The following table contains the surface energy, ionisation energy and band gap of 7 films with (10-10) faces. All values are calculated, using PBE+D3(BJ) in CP2K 2026.2.

| crystal | crystal structure | film | surface energy (J/m²) | ionisation energy (eV) | band gap (eV) |
|---|---|---|---|---|---|
| ZnO(10-10) | wurtzite | 11.2 Å | 1.14 | 5.8 | 0.931 |
| LiCl(10-10) | wurtzite | 3.4 Å | 0.32 | 7.9 | 6.125 |
| AlGa2In3As3P3(10-10) | P31m | 18.5 Å | 0.56 | 4.6 | 0.727 |
| SnO2(10-10) | P3_121 | 7.6 Å | 0.97 | 6.9 | 1.127 |
| CdSe(10-10) | wurtzite | 14.9 Å | 0.41 | 5.7 | 1.073 |
| CdS(10-10) | wurtzite | 10.7 Å | 0.51 | 5.9 | 1.479 |
| Al2GaB3P3N3(10-10) | P31m | 14.3 Å | 1.70 | 5.0 | 1.418 |

The highest ionisation energy in the table belongs to LiCl(10-10), at 7.9 eV. The lowest belongs to AlGa2In3As3P3(10-10), at 4.6 eV. In most cases, a crystal with a larger band gap also has a higher ionisation energy. Al2GaB3P3N3(10-10) and ZnO(10-10) run against this tendency. Al2GaB3P3N3(10-10) has the larger band gap of the two (1.418 eV against 0.931 eV), yet its ionisation energy is lower (5.0 eV against 5.8 eV).